Listed below are the work function and density of states near the Fermi level of 6 films that contain tungsten. All values were obtained from calculations with optB88-vdW in SIESTA. The crystal structures had been relaxed with r2SCAN before these calculations.

```
crystal       crystal structure    film  work function (eV)  DOS within 0.2 eV of the Fermi level (states/eV per atom)
V4W3(001)                I4/mmm  10.6 Å                 3.7                                                       1.36
AlWMo(100)                 I4mm   6.5 Å                 3.8                                                       0.74
Ti5Ru4W(110)             P4/mmm   8.6 Å                 4.3                                                       0.95
Ta3WMo2(110)             P4/mmm   9.0 Å                 4.4                                                       0.86
WMo(010)                   Cmme   8.9 Å                 4.5                                                       0.86
AuW(110)              CsCl type  13.6 Å                 5.0                                                       1.06
```

No clear relation between the work function and the density of states near the Fermi level is seen in this table. The density of states near the Fermi level ranges from 0.74 states/eV per atom for AlWMo(100) to 1.36 states/eV per atom for V4W3(001). Taken together, the 3 crystals that contain molybdenum give a mean density of states near the Fermi level of 0.82 states/eV per atom, the remaining ones a mean of 1.12 states/eV per atom.